# Table of maximum atomic spin moments for crystals of space group P4/mmm

For 11 crystals of space group P4/mmm, we calculated the maximum atomic spin moments with r2SCAN in VASP, and the results are gathered in the table below. Before these calculations, the structures were relaxed with a different method, PBE+U. The mean atomic mass is not a calculated result. It follows directly from the chemical formula.

| crystal | max. spin moment of an atom (μB) | mean atomic mass (u) |
|---|---|---|
| Cs2CaMnF6 | 4.62 | 47 |
| Na4MnCuF8 | 4.56 | 26 |
| K3ZnFe2F9 | 3.70 | 31 |
| Rb2ZnCoF6 | 2.76 | 41 |
| CsTa3Co2O10 | 2.70 | 60 |
| K4NiCuF8 | 1.78 | 31 |
| MgNi7O8 | 1.71 | 35 |
| Li5NiOF5 | 1.63 | 17 |
| RbCa2V3O10 | 0.00 | 30 |
| RbSr2V3O10 | 0.00 | 36 |
| RbBa2V3O10 | 0.00 | 42 |

For this set of crystals, the maximum atomic spin moment and the mean atomic mass vary without any clear link between them. Averaged over the 3 crystals that contain vanadium, the maximum atomic spin moment is 0.00 μB, compared with 2.93 μB for the remaining crystals.